Table of outward shift of the neighbours and maximum shift of a host atom for point defects in crystals that contain strontium

We consider 15 point defects in crystals that contain strontium. Their outward shift of the neighbours and maximum shift of a host atom were calculated with VASP at the PBEsol level and are listed below.

| crystal | crystal structure | defect | mean outward shift of neighbours (Å) | max. shift of a host atom (Å) |
|---|---|---|---|---|
| Sr3VMnO8 | R3m | O vacancy (site 3 of 4), cell of 25 atoms | 0.85 | 0.89 |
| Sr2SbCl | P3m1 | Sr vacancy (6-fold site), cell of 35 atoms | 0.42 | 0.87 |
| SrAg4SbAs | R3m | Ag-on-As antisite, cell of 28 atoms | 0.11 | 0.42 |
| BaSr2Ti3O9 | P4/mmm | Ti vacancy (site 1 of 2), cell of 29 atoms | 0.10 | 0.19 |
| Sr5Si3 | I4/mcm | Si vacancy (8-fold site), cell of 31 atoms | 0.10 | 0.16 |
| Sr2TaAlO6 | Fm-3m | Sr vacancy, cell of 39 atoms | 0.07 | 0.07 |
| Sr3CaHF7 | Amm2 | F vacancy (site 4 of 5), cell of 23 atoms | 0.01 | 0.08 |
| SrSnP | P4/nmm | Sr vacancy, cell of 23 atoms | 0.00 | 0.04 |
| SrCo2As2 | I4/mmm | As vacancy, cell of 24 atoms | −0.01 | 0.09 |
| SrCuSb | P6_3/mmc | Sr vacancy, cell of 23 atoms | −0.02 | 0.06 |
| BaSrGe2O6 | P4/mmm | Sr-on-Ba antisite, cell of 40 atoms | −0.05 | 0.06 |
| SrCd2SbP | P3m1 | Sr vacancy, cell of 29 atoms | −0.05 | 0.19 |
| Sr4Bi3 | I-43d | Sr vacancy, cell of 27 atoms | −0.09 | 0.48 |
| Sr3GaP3 | Cmce | Sr vacancy (7-fold site), cell of 27 atoms | −0.09 | 0.97 |
| SrYPb6 | Fm-3m | Sr vacancy, cell of 31 atoms | −0.13 | 0.13 |

The outward shift of the neighbours is largest for the O vacancy in Sr3VMnO8, at 0.85 Å, and smallest for the Sr vacancy in SrYPb6, at −0.13 Å. In this table, the outward shift of the neighbours and the maximum shift of a host atom show no clear relation. Of the crystals in the table, 4 contain oxygen. Their mean outward shift of the neighbours is 0.24 Å, and that of the others 0.02 Å.